# Computed substitution energy, distance to the site's neighbours, change in volume per atom and gap between filled and empty levels, antimony-doped crystals that contain bismuth

Below are calculated values of substitution energy, distance to the site's neighbours, change in volume per atom and gap between filled and empty levels for 8 antimony-doped crystals that contain bismuth. All calculations used r2SCAN in the unnamed plane-wave code.

| crystal | crystal structure | defect | substitution energy (eV) | mean distance to neighbours (Å) | change in volume (%) | gap between filled and empty levels (eV) |
|---|---|---|---|---|---|---|
| Bi2TeO2 | I4/mmm | Sb-doped, cell of 25 atoms | 1.58 | 3.7527 | 0.79 | 0.00 |
| MnBi2Se4 | C2/m | Sb-doped, cell of 28 atoms | 0.33 | 3.1399 | 0.13 | 0.97 |
| SrAgBiSe3 | P2_1/m | Sb-doped, cell of 24 atoms | 0.53 | 2.9190 | -0.67 | 1.08 |
| YScPt2Bi2 | P-4m2 | Sb-doped, cell of 24 atoms | -0.70 | 2.7443 | -0.74 | 0.00 |
| AlGaBi2 | Cm | Sb-doped, cell of 24 atoms | -0.48 | 2.6946 | -0.83 | 0.03 |
| TaBiO4 | P-1 | Sb-doped, cell of 24 atoms | 0.37 | 2.4567 | 0.35 | 3.29 |
| MoBiF6 | R-3 | Sb-doped, cell of 32 atoms | 0.88 | 2.2093 | -0.96 | 2.24 |
| Al4Bi2O9 | Pbam | Sb-doped, cell of 30 atoms | -0.21 | 2.1064 | -0.54 | 3.20 |

Mean gap between filled and empty levels: 2.16 eV for the 3 crystals that contain oxygen, 0.86 eV for the rest. The distance to the site's neighbours and the gap between filled and empty levels tend to move in opposite directions. Where the distance to the site's neighbours is larger, the gap between filled and empty levels is mostly smaller. Sb-doped MnBi2Se4 departs from the tendency relative to Sb-doped YScPt2Bi2: a larger distance to the site's neighbours (3.1399 Å against 2.7443 Å) with a larger gap between filled and empty levels (0.97 eV against 0.00 eV). The defects are neutral. Their energies are for atoms exchanged with the pure elements.